# Table of minimum direct gaps for crystals of space group Cm

This table holds calculated minimum direct gaps for 12 crystals of space group Cm. The method is HSE06@PBE, the program GPAW. Before these calculations, all structures had been relaxed with PBEsol. The mean atomic mass is not a calculated result but follows from the formula.

```
crystal     mean atomic mass (u)  minimum direct gap (eV)
Al2GaB3N6                   20.0                    5.673
Al2GaInS6                   43.1                    2.579
Y3AlO6                      39.0                    5.632
Al3InAs4                    61.9                    2.003
MgZn5O6                     37.3                    2.927
GaIn4AsP4                   72.8                    1.196
AlIn2N3                     49.8                    1.569
In2SiSnO7                   44.4                    3.768
CaGaTlN2                    68.4                    1.057
ZnGe2SnN4                   48.2                    1.124
AlGaIn4P6                   61.8                    1.782
Cd5HgSe3S3                  91.3                    1.370
```

Minimum direct gap and mean atomic mass tend to move in opposite directions, a larger minimum direct gap mostly paired with a lower mean atomic mass. Exceptions exist. For Al3InAs4, the minimum direct gap is 2.003 eV and the mean atomic mass 61.9 u, for ZnGe2SnN4 they are 1.124 eV and 48.2 u, so the minimum direct gap of Al3InAs4 is larger while its mean atomic mass is higher. For the 3 crystals that contain oxygen, the mean minimum direct gap is 4.109 eV. For the rest it is 2.039 eV.